# Calculated extinction coefficient at 589 nm, formation energy and reflectance at 589 nm of crystals that contain tellurium

For this report I calculated the extinction coefficient at 589 nm, formation energy and reflectance at 589 nm of 6 crystals that contain tellurium with WC, using GPAW 26.7.0, and the results are collected in the table.

<table>
<tr><th>crystal</th><th>extinction coefficient at 589 nm</th><th>formation energy (eV/atom)</th><th>reflectance at 589 nm (%)</th></tr>
<tr><td>Ag4TeS5 (I4/m)</td><td>2.95</td><td>-0.035</td><td>51.43</td></tr>
<tr><td>Ag4TeSe2S3 (C2/m)</td><td>3.30</td><td>-0.038</td><td>56.21</td></tr>
<tr><td>Ag4TeSe5 (I4/m)</td><td>3.90</td><td>-0.053</td><td>63.61</td></tr>
<tr><td>Ga2TeSeS (Cc)</td><td>0.26</td><td>-0.520</td><td>30.82</td></tr>
<tr><td>AlGaTeSeS (Cc)</td><td>0.14</td><td>-0.642</td><td>27.88</td></tr>
<tr><td>Al2TeSeS (Cc)</td><td>0.00</td><td>-0.783</td><td>24.49</td></tr>
</table>

At the top of the range for formation energy is Ag4TeS5 with -0.035 eV/atom, and at the bottom is Al2TeSeS with -0.783 eV/atom. Crystals with a higher formation energy mostly have a higher reflectance at 589 nm as well, though this is a tendency and not a strict rule.

I noticed at least one case that does not fit. With -0.035 eV/atom, the formation energy of Ag4TeS5 is higher than the -0.053 eV/atom of Ag4TeSe5, but the reflectance at 589 nm of Ag4TeS5 is lower, at 51.43 % against 63.61 %. Averaged over the 3 crystals that contain silver, the formation energy is -0.042 eV/atom. For the remaining crystals the average is -0.648 eV/atom.